In the table that follows, 15 crystals of three elements are listed together with their volume per atom and density. These values were not measured but calculated, with SCAN in VASP 6.6.1. The mean atomic mass was derived from the formula of each crystal rather than from the calculations.

```json
[
  {"crystal": "NbAlO4", "structure": "P-4m2", "volume per atom (Å³)": 9.77, "mean atomic mass (u)": 30.65, "density (g/cm³)": 5.2},
  {"crystal": "NaLiO", "structure": "P6_3/mmc", "volume per atom (Å³)": 10.20, "mean atomic mass (u)": 15.31, "density (g/cm³)": 2.5},
  {"crystal": "MgZnO2", "structure": "P-6m2", "volume per atom (Å³)": 11.07, "mean atomic mass (u)": 30.42, "density (g/cm³)": 4.6},
  {"crystal": "SrTiO3", "structure": "I4/mcm", "volume per atom (Å³)": 11.91, "mean atomic mass (u)": 36.70, "density (g/cm³)": 5.1},
  {"crystal": "CuScO2", "structure": "R-3m", "volume per atom (Å³)": 12.74, "mean atomic mass (u)": 35.12, "density (g/cm³)": 4.6},
  {"crystal": "V2RuMo", "structure": "Heusler", "volume per atom (Å³)": 13.69, "mean atomic mass (u)": 74.73, "density (g/cm³)": 9.1},
  {"crystal": "TiMoSi2", "structure": "Pmm2", "volume per atom (Å³)": 14.41, "mean atomic mass (u)": 50.00, "density (g/cm³)": 5.8},
  {"crystal": "Ti3NiSi8", "structure": "Pm-3m", "volume per atom (Å³)": 16.37, "mean atomic mass (u)": 35.58, "density (g/cm³)": 3.6},
  {"crystal": "SrGa2Pt3", "structure": "P6/mmm", "volume per atom (Å³)": 17.76, "mean atomic mass (u)": 135.38, "density (g/cm³)": 12.7},
  {"crystal": "InNiSb", "structure": "half-Heusler", "volume per atom (Å³)": 19.72, "mean atomic mass (u)": 98.42, "density (g/cm³)": 8.3},
  {"crystal": "Zr2PdSb3", "structure": "P-4m2", "volume per atom (Å³)": 22.13, "mean atomic mass (u)": 109.02, "density (g/cm³)": 8.2},
  {"crystal": "Au3AsSe3", "structure": "R3c", "volume per atom (Å³)": 23.78, "mean atomic mass (u)": 128.96, "density (g/cm³)": 9.0},
  {"crystal": "In5As2P3", "structure": "I-4m2", "volume per atom (Å³)": 26.57, "mean atomic mass (u)": 81.69, "density (g/cm³)": 5.1},
  {"crystal": "In4As3P", "structure": "P-43m", "volume per atom (Å³)": 27.48, "mean atomic mass (u)": 89.38, "density (g/cm³)": 5.4},
  {"crystal": "Hg4Se3S", "structure": "P3m1", "volume per atom (Å³)": 28.28, "mean atomic mass (u)": 133.92, "density (g/cm³)": 7.9}
]
```

Among the crystals of the table, Hg4Se3S had the largest volume per atom, at 28.28 Å³, and NbAlO4 the smallest, at 9.77 Å³. In most cases, a crystal with a higher mean atomic mass than another also had a larger volume per atom. This did not hold for SrGa2Pt3 and In4As3P. The mean atomic mass of SrGa2Pt3 was higher (135.38 u against 89.38 u), while its volume per atom was smaller (17.76 Å³ against 27.48 Å³). The crystals SrGa2Pt3 and Hg4Se3S had nearly the same mean atomic mass, 135.38 u and 133.92 u, but clearly different values of the volume per atom: 17.76 Å³ and 28.28 Å³.